This table holds calculated effective hole masses for 6 crystals of space group P4/mmm. The method is revTPSS, the program VASP. These calculations use structures previously relaxed with PBE. Unlike the other columns, the mean atomic mass comes from the formula alone.

| crystal | mean atomic mass (u) | hole mass (mₑ) |
|---|---|---|
| Ba2Sr2TeSe3 | 102 | 0.4 |
| LiAgBrCl | 58 | 0.6 |
| CaTi2SnO6 | 35 | 0.8 |
| Ba2ZrTiO6 | 51 | 1.2 |
| KScTi2O6 | 28 | 1.4 |
| Li2Hf2O5 | 50 | 1.7 |

The mean atomic mass mostly falls as the effective hole mass rises: a larger effective hole mass tends to mean a lower mean atomic mass. Compare Ba2ZrTiO6 with CaTi2SnO6: effective hole mass 1.2 mₑ against 0.8 mₑ, mean atomic mass 51 u against 35 u. The effective hole mass of Ba2ZrTiO6 is larger, and still its mean atomic mass is higher. The largest effective hole mass in the table belongs to Li2Hf2O5, 1.7 mₑ, the smallest to Ba2Sr2TeSe3, 0.4 mₑ.